All entries in the table below, the elastic constant C33, maximum zone-centre phonon frequency without LO shift, mean nearest-neighbour distance and bulk modulus of 12 crystals that contain silicon, are results of calculations with MACE-MPA-0 performed in MACE.

| crystal | C33 (GPa) | max. phonon at Γ, no LO shift (cm⁻¹) | mean nearest-neighbour distance (Å) | bulk modulus (GPa) |
|---|---|---|---|---|
| NiPdRu2Si2 (P-6m2) | 329.99 | 383.9 | 2.425 | 256 |
| Co3RuSi3Ge (R3) | 385.94 | 393.2 | 2.334 | 212 |
| HfCoPdSi2 (I-4m2) | 332.47 | 492.2 | 2.437 | 187 |
| TiNiSi2 (P4/mmm) | 268.88 | 339.1 | 2.562 | 187 |
| Co3Pt2Si10 (C2/m) | 256.41 | 373.5 | 2.324 | 170 |
| YAlRu3Si (P6_3/mmc) | 242.55 | 365.6 | 2.582 | 159 |
| TiSiC2 (R3m) | 230.10 | 615.0 | 1.927 | 158 |
| Lu2Si3N4O3 (P-42_1m) | 317.35 | 1084.5 | 1.785 | 154 |
| ZrSiC2 (P6_3mc) | 221.08 | 659.1 | 1.970 | 147 |
| TiNiSi4 (P4/mmm) | 212.24 | 343.6 | 2.399 | 135 |
| ZnSiCS (P3m1) | 250.21 | 516.1 | 2.058 | 111 |
| CaScSi (P4/nmm) | 56.96 | 244.8 | 2.918 | 46 |

Of the crystals in the table, NiPdRu2Si2 has the highest bulk modulus, at 256 GPa, and CaScSi the lowest, at 46 GPa. There is a general tendency for the bulk modulus to be higher where the elastic constant C33 is higher. Compare Lu2Si3N4O3 with Co3Pt2Si10. Although Lu2Si3N4O3 has the higher elastic constant C33 (317.35 GPa versus 256.41 GPa), its bulk modulus of 154 GPa is lower than that of Co3Pt2Si10, which is 170 GPa. For the 3 crystals that contain ruthenium, the bulk modulus averages 209 GPa. The other crystals in the table average 144 GPa.